## Calculated density, elastic constant C12 and elastic constant C13 for crystals that contain germanium

The table lists density, elastic constant C12 and elastic constant C13 for 11 crystals that contain germanium, all calculated with PET-OMat-S in UPET.

```
crystal,density (g/cm³),C12 (GPa),C13 (GPa)
Pd4SiGe3 (R3),8.831,113,101
Co5Ni3SiGe3 (P3m1),8.607,224,116
Si6Ge7Sn2C (P3m1),4.336,51,34
CoNiSi2Ge2 (R3m),6.242,112,114
InGe2BiP4 (I-4),4.990,61,38
Ti4Si3Ge (R3),4.655,187,94
VCo2Ir2Ge (P-6m2),12.895,333,130
GeSnN2 (R-3m),7.211,86,86
ZrSi4GeN8 (I-4),4.176,216,165
BeGeAs2 (I-42d),4.729,45,42
Ti4Co7Si3Ge3 (R3m),6.925,107,100
```

Looking down the elastic constant C13 column, the values run from 34 GPa for Si6Ge7Sn2C to 165 GPa for ZrSi4GeN8. There is a general tendency for a higher elastic constant C13 to come with a higher elastic constant C12. Compared with Ti4Si3Ge, CoNiSi2Ge2 has a higher elastic constant C13, 114 GPa against 94 GPa, and nevertheless a lower elastic constant C12, 112 GPa against 187 GPa.